# Crystals that contain gallium and their calculated volume per atom, minimum optical phonon frequency and transverse speed of sound

The table below lists the volume per atom, minimum optical phonon frequency and transverse speed of sound of 14 crystals that contain gallium, calculated with PET-OMAD-S in UPET 0.3.1. Unlike the other columns, the mean atomic mass is not calculated but is determined by the formula alone.

```
crystal,structure,volume per atom (Å³),min. optical phonon at Γ (cm⁻¹),mean atomic mass (u),transverse speed of sound (km/s)
LiGaC,half-Heusler,10.0,435,30,4.919
YGa5N6,P-3m1,10.2,67,43,3.960
AlGa2In3P6,P31m,22.8,59,58,2.854
Ga4SbAs2P,P-42m,23.4,70,73,2.691
Al3Ga2In2As7,I-4m2,24.3,39,70,2.560
Ga3InAs4,P-4m2,24.0,48,78,2.430
Ga7Sb4As3,R3m,26.0,28,86,2.363
GaCuSiSe4,I-4,22.6,72,68,2.314
GaIn3As2N2,P-4m2,20.0,28,74,2.196
GaIn4As5,Imm2,27.1,43,90,2.176
GaInS2,Pmn2_1,21.4,47,62,2.160
Ga5InAs5N,P3m1,21.6,34,71,1.978
GaIn4Sb5,R3m,33.4,26,114,1.916
Ga4CdBi4S,R3m,30.3,19,126,1.550
```

The transverse speed of sound and the minimum optical phonon frequency tend to increase together: crystals with a higher transverse speed of sound mostly show a higher minimum optical phonon frequency. Ga7Sb4As3 departs from this tendency: its transverse speed of sound is higher than that of GaInS2 (2.363 km/s against 2.160 km/s), yet its minimum optical phonon frequency is lower (28 cm⁻¹ against 47 cm⁻¹). Another case of this kind concerns AlGa2In3P6 and GaCuSiSe4. Of the two, AlGa2In3P6 has the higher transverse speed of sound, 2.854 km/s as opposed to 2.314 km/s, whereas its minimum optical phonon frequency is lower: 59 cm⁻¹ against 72 cm⁻¹ for GaCuSiSe4.